## A look at the volume per atom and density of crystals of three elements

For this comparison I took 7 crystals of three elements and calculated their volume per atom and density with SevenNet-0, using SevenNet. Unlike the other values, the mean atomic mass comes straight from the chemical formula.

```
crystal   structure  volume per atom (Å³)  mean atomic mass (u)  density (g/cm³)
AlHO2        Pmn2_1                   7.3                  15.0              3.4
Zr3HfO8      P4/mmm                  11.3                  48.3              7.1
AlFeF5         Immm                  12.3                  25.4              3.4
V6AlGe         Pm-3                  13.7                  50.7              6.1
Nb4P3C         Pmmm                  15.1                  59.6              6.5
Al4GaAs5       Imm2                  23.6                  55.2              3.9
Mg4TeSe3        R3m                  28.6                  57.7              3.3
```

The largest volume per atom in the table belongs to Mg4TeSe3, at 28.6 Å³, and the smallest to AlHO2, at 7.3 Å³. Crystals with a higher mean atomic mass mostly turn out to have a larger volume per atom as well. The tendency does not hold for Zr3HfO8 compared with AlFeF5. Although the mean atomic mass of Zr3HfO8 is higher (48.3 u against 25.4 u), its volume per atom, 11.3 Å³, is smaller than the 12.3 Å³ of AlFeF5.